Crystals of space group P4/mmm that contain iridium, density and volume per atom

Here are 10 crystals of space group P4/mmm that contain iridium. Their density and volume per atom were calculated with PBE in CP2K 2026.2. The mean atomic mass column is taken from the formula, not calculated.

```
crystal   density (g/cm³)  volume per atom (Å³)  mean atomic mass (u)
Al2RhIr            10.623                  13.6                  87.3
Ni3IrSi8            5.925                  13.8                  49.4
CaIrSO2             6.344                  15.5                  59.3
IrWO6               7.252                  13.5                  59.0
Al3RhIr2           11.522                  13.6                  94.7
NbIr               14.707                  16.1                 142.6
IrMoO6              5.841                  13.7                  48.0
VIr                14.561                  13.9                 121.6
LaIn5Ir             8.597                  25.0                 129.3
Ti4Au3Ir           12.075                  16.8                 121.8
```

At 25.0 Å³, the volume per atom of LaIn5Ir is the largest here. The volume per atom of IrWO6, 13.5 Å³, is the smallest. The volume per atom and the mean atomic mass tend to move together: larger volume per atom, higher mean atomic mass.

An exception: Ni3IrSi8 has a larger volume per atom than Al2RhIr (13.8 Å³, 13.6 Å³), and still its mean atomic mass is lower (49.4 u, 87.3 u). CaIrSO2 and Al3RhIr2 also break the trend: CaIrSO2 has the larger volume per atom (15.5 Å³ against 13.6 Å³), yet its mean atomic mass is lower (59.3 u against 94.7 u). Similar volume per atom does not mean similar mean atomic mass: IrMoO6 and VIr have 13.7 Å³ and 13.9 Å³, but 48.0 u and 121.6 u.